# Density of states near the Fermi level and substitution energy of aluminium-doped crystals

This table covers 9 aluminium-doped crystals. Their density of states near the Fermi level and substitution energy were calculated with r2SCAN using VASP.

```
crystal	crystal structure	defect	DOS within 0.4 eV of the Fermi level (states/eV per atom)	substitution energy (eV)
FeNi4Pd2Pt	P4mm	Al-doped, cell of 32 atoms	0.86	-1.5
FeCo2Si	Heusler	Al-doped, cell of 32 atoms	0.46	1.8
TiSiGe	F222	Al-doped, cell of 36 atoms	0.37	0.1
ScTiN2	P4/mmm	Al-doped, cell of 32 atoms	0.28	1.9
Ru2B3	P6_3/mmc	Al-doped, cell of 40 atoms	0.22	1.5
Ba3Zn2Au2P4	P-3m1	Al-doped, cell of 44 atoms	0.22	0.0
Mo3Si5Ge	Fmm2	Al-doped, cell of 27 atoms	0.20	0.0
Si3Ge3C2	P3m1	Al-doped, cell of 32 atoms	0.13	0.5
Si5Sn	P3m1	Al-doped, cell of 36 atoms	0.08	0.2
```

The density of states near the Fermi level ranges from 0.08 states/eV per atom for Al-doped Si5Sn to 0.86 states/eV per atom for Al-doped FeNi4Pd2Pt. The substitution energy gives little guide to the density of states near the Fermi level here.